We report here the maximum shift of a host atom, defect formation energy and outward shift of the neighbours of 12 point defects in crystals that contain arsenic, each calculated with SevenNet-0 in SevenNet.

```
crystal,crystal structure,defect,max. shift of a host atom (Å),defect formation energy (eV),mean outward shift of neighbours (Å)
Ga4As3P,P-43m,"As-on-P antisite, cell of 32 atoms",0.073,0.196,0.1
Al2AsP,R3m,"As-on-P antisite, +1.2% biaxial strain in the (0001) plane, cell of 52 atoms",0.082,0.296,0.1
AlGaSbAs,Pm,"Al-on-Sb antisite (site 2 of 2), cell of 32 atoms",0.121,1.141,-0.1
LaAs,rock salt,"As vacancy, cell of 31 atoms",0.129,-0.335,0.1
Ga2Rh5As,Pbam,"Rh-on-Ga antisite, cell of 32 atoms",0.158,1.863,0.0
NbMo3As4,Pm,"As-on-Mo antisite (site 2 of 3), −1% biaxial strain in the (001) plane, cell of 32 atoms",0.247,1.498,0.1
In2AsP,R3m,"P-on-In antisite (next to 3 As and 1 P), cell of 28 atoms",0.251,1.006,-0.2
Al2GaAs3,Cc,"Ga vacancy, cell of 35 atoms",0.283,2.145,-0.3
Ga5Sb4As,R3m,"Ga vacancy (site 5 of 5), cell of 29 atoms",0.310,1.456,-0.3
GaAlAs2,P3m1,"As vacancy (site 2 of 6), cell of 35 atoms",0.364,2.591,-0.4
GaAs,zinc blende,"As vacancy, cell of 31 atoms",0.414,1.904,-0.4
Ga3AlAs4,Amm2,"As vacancy (next to 2 Al and 2 Ga), cell of 31 atoms",0.570,3.009,-0.4
```

Across the table, maximum shift of a host atom and outward shift of the neighbours broadly move in opposite directions. Exceptions do occur. The As-on-Mo antisite in NbMo3As4 has a larger maximum shift of a host atom than the Al-on-Sb antisite in AlGaSbAs (0.247 Å against 0.121 Å), yet its outward shift of the neighbours is larger (0.1 Å against -0.1 Å). The As-on-Mo antisite in NbMo3As4 and the P-on-In antisite in In2AsP have nearly the same maximum shift of a host atom (0.247 Å and 0.251 Å) but clearly different outward shifts of the neighbours (0.1 Å and -0.2 Å). The defects are neutral, and their energies refer to atoms exchanged with the pure elements.